We calculated the maximum shift of a host atom and gap between filled and empty levels of 8 point defects in crystals that contain antimony with PBEsol in VASP. The table gives the values.

\begin{tabular}{lrrrr}
\hline
crystal & crystal structure & defect & max. shift of a host atom (Å) & gap between filled and empty levels (eV) \\
\hline
AlGa2SbP2 & P3m1 & Sb interstitial, cell of 25 atoms & 1.6 & 0.000 \\
Ga2SbAs & P-4m2 & Ga vacancy, cell of 31 atoms & 0.5 & 0.000 \\
BiSb3Te3Se3 & – & Se-on-Sb antisite (next to 3 Se), sheet, cell of 20 atoms & 0.8 & 0.000 \\
CoSbS & P2\_13 & S vacancy, cell of 23 atoms & 0.3 & 0.055 \\
Sb2TeSeS & – & Se vacancy, sheet, cell of 34 atoms & 0.4 & 0.157 \\
ScBiSb2Te6 & – & Te vacancy (site 2 of 6), sheet, cell of 19 atoms & 0.2 & 0.251 \\
Bi3SbTe4SeS & – & Sb-on-Bi antisite (next to 1 Se and 5 Te), sheet, cell of 20 atoms & 0.1 & 0.753 \\
ZnSb2O4 & P4\_2/mbc & O vacancy (next to 2 Sb and 1 Zn), cell of 27 atoms & 0.2 & 1.129 \\
\hline
\end{tabular}

A larger gap between filled and empty levels tended to go with a smaller maximum shift of a host atom in this set. The Se vacancy in Sb2TeSeS did not follow this tendency. Its gap between filled and empty levels was larger than that of the S vacancy in CoSbS (0.157 eV against 0.055 eV), yet its maximum shift of a host atom was larger, at 0.4 Å against 0.3 Å.